This table covers 7 crystals of space group P-43m. It shows formation energy, band gap and transverse speed of sound. These were computed with PBEsol, using GPAW 26.7.0.

```
crystal      formation energy (eV/atom)  band gap (eV)  transverse speed of sound (km/s)
Li4Ga4Si3Ge                      −0.180            0.0                               3.4
In4SbP3                          −0.149            0.0                               2.3
SiSn3C4                           0.554            1.6                               4.0
K7NaS4                           −1.070            2.3                               2.3
Ga4SbAs3                         −0.240            0.0                               2.6
Ge7C                              0.301            0.0                               3.0
K5Na3S4                          −1.041            2.3                               2.1
```

Sort the crystals by formation energy. The transverse speed of sound then mostly rises along the list. So a higher formation energy tends to go with a higher transverse speed of sound. In4SbP3 and Ga4SbAs3 are one exception. The formation energy of In4SbP3 is higher (−0.149 eV/atom against −0.240 eV/atom). But its transverse speed of sound is lower (2.3 km/s against 2.6 km/s). The band gaps here come from PBEsol. Such gaps are usually smaller than measured ones.